For 8 films with (010) faces that contain gallium, the band gap and mean nearest-neighbour distance were calculated in GPAW with PBE. The results are tabulated here.

```
crystal           crystal structure                     film  band gap (eV)  mean nearest-neighbour distance (Å)
AlGaSe3(010)                     Cc                   13.7 Å          1.451                                 2.39
Ga2Se3(010)                      Cc                   18.0 Å          1.211                                 2.41
Al2Ga2InAs5(010)                 Cm                    8.2 Å          1.173                                 2.49
AlGa5As6(010)                    Cm                   12.2 Å          0.994                                 2.48
Ga3SbAs2(010)                  Imm2                   18.8 Å          0.379                                 2.53
ZrGa2(010)                     Cmmm                   13.0 Å          0.000                                 2.81
ZnGa8Pt(010)                      –  12 Å, Ga at the surface          0.000                                 2.57
ZnAl4Ga4Pt(010)                   –  12 Å, Al at the surface          0.000                                 2.54
```

The largest mean nearest-neighbour distance belongs to ZrGa2(010), at 2.81 Å. The smallest mean nearest-neighbour distance belongs to AlGaSe3(010), at 2.39 Å. Where the band gap is larger, the mean nearest-neighbour distance is usually smaller. Al2Ga2InAs5(010) has a larger band gap than AlGa5As6(010) (1.173 eV against 0.994 eV). Its mean nearest-neighbour distance is nevertheless larger: 2.49 Å against 2.48 Å.